Using VASP with r2SCAN, we calculated the band gaps of 10 crystals that contain aluminium. The results are tabulated here. All structures had previously been relaxed at the PBEsol level. The mean atomic mass is not a calculated result but follows from the formula.

```
crystal    structure  band gap (eV)  mean atomic mass (u)
Ta4Al3C6    P6_3/mmc           0.00                 67.45
AlAuSe2         P3m1           0.00                 95.47
CeAl4         I4/mmm           0.00                 49.61
Sc2AlSb3       P-6m2           0.00                 80.36
Al4Sb3P         Amm2           0.71                 63.02
InAlSb2         P3m1           0.93                 96.33
Al3GaInP5       Imm2           1.71                 42.04
Al2InP3         Imm2           1.85                 43.62
ScAlSb2O6       C2/m           2.01                 41.15
ScAlInN3        C2/m           2.32                 38.13
```

AlAuSe2 and InAlSb2 have nearly equal mean atomic masses (95.47 u and 96.33 u) but clearly different band gaps (0.00 eV and 0.93 eV). Crystals with a higher mean atomic mass tend to have a smaller band gap. Compared with CeAl4, InAlSb2 has a higher mean atomic mass (96.33 u versus 49.61 u) and yet a larger band gap (0.93 eV versus 0.00 eV). On average, band gap is 1.70 eV for the 4 crystals that contain indium and 0.45 eV for the rest.